This table gives calculated values, not measured ones: the volume per atom, formation energy and density of 7 crystals of three elements, obtained with PW91 in SIESTA 5.4.2.

| crystal | structure | volume per atom (Å³) | formation energy (eV/atom) | density (g/cm³) |
|---|---|---|---|---|
| K10BrN3 | P-6m2 | 36.18 | -0.0165 | 1.7 |
| Si5Ge8Sn3 | Pmm2 | 25.29 | 0.0689 | 4.4 |
| SiGe5Sn6 | Cm | 30.22 | 0.0591 | 5.1 |
| Sc3InN4 | P4/mmm | 11.97 | -1.6006 | 5.3 |
| Al2NiRh | C2/m | 13.56 | -0.5685 | 6.6 |
| PdPbS2 | Imma | 23.01 | -0.4494 | 6.8 |
| Hg2SeS | R-3m | 23.18 | -0.2153 | 9.2 |

Of all entries, K10BrN3 reaches the largest volume per atom (36.18 Å³), while Sc3InN4 shows the smallest (11.97 Å³). The table shows a tendency for the volume per atom to increase along with the formation energy. The tendency does not hold between Si5Ge8Sn3 and K10BrN3: the formation energy is 0.0689 eV/atom for Si5Ge8Sn3 and -0.0165 eV/atom for K10BrN3, but the volume per atom is 25.29 Å³ for Si5Ge8Sn3 and 36.18 Å³ for K10BrN3, so Si5Ge8Sn3 has the smaller volume per atom. With PW91, calculated volumes are usually a little too large, so the densities are a little too low.